The bulk modulus and formation energy of crystals that contain tungsten

The following table gives the calculated bulk modulus and formation energy of 12 crystals that contain tungsten. The calculations were carried out with r2SCAN in the unnamed code.

| crystal | structure | bulk modulus (GPa) | formation energy (eV/atom) |
|---|---|---|---|
| WMo2O9 | Cmmm | 182.2 | -2.06 |
| NbWSi3Ge | P4mm | 195.5 | -0.29 |
| Ta3Al2W3 | R32 | 220.2 | -0.14 |
| W2SiGe | P-6m2 | 220.7 | 0.10 |
| IrWGe2 | Heusler | 228.6 | 0.25 |
| AlNi2W | Heusler | 230.7 | -0.14 |
| TaVRuW | F-43m | 269.2 | -0.17 |
| TaWMo2 | Heusler | 269.6 | -0.14 |
| NiW3 | Cu3Au type | 288.7 | 0.23 |
| AlIr2W | P4/mmm | 299.8 | -0.66 |
| ZrW3N4 | Pm-3m | 343.9 | -0.28 |
| W2MoN3 | P-6m2 | 372.9 | -0.26 |

For these crystals, knowledge of the bulk modulus gives no clear indication of the formation energy. At one end of the range lies IrWGe2, with a formation energy of 0.25 eV/atom, and at the other end lies WMo2O9, with a formation energy of -2.06 eV/atom.